Computed values of Debye temperature, elastic constant C13 and elastic constant C12 for crystals of space group R3m that contain carbon

The table below lists the Debye temperature, elastic constant C13 and elastic constant C12 of 7 crystals of space group R3m that contain carbon, as I calculated them with PET-OMat-S in UPET.

| crystal | elastic Debye temperature (K) | C13 (GPa) | C12 (GPa) |
|---|---|---|---|
| HfWSiC | 246 | 154.4 | 139 |
| TaNbSiC | 287 | 161.9 | 130 |
| HfMoSiC | 291 | 149.1 | 127 |
| TiNbAsC | 465 | 141.0 | 112 |
| HfCrSiC | 346 | 123.2 | 109 |
| ZrVSiC | 413 | 112.7 | 103 |
| TiWMoC2 | 502 | 176.5 | 102 |

The Debye temperature ranges from 246 K for HfWSiC to 502 K for TiWMoC2. In most pairs of crystals, the one with the higher Debye temperature has the lower elastic constant C12. I note TiNbAsC and HfCrSiC as one departure from the rule. The Debye temperature of TiNbAsC (465 K) is higher than that of HfCrSiC (346 K), and still its elastic constant C12, 112 GPa, is higher than 109 GPa.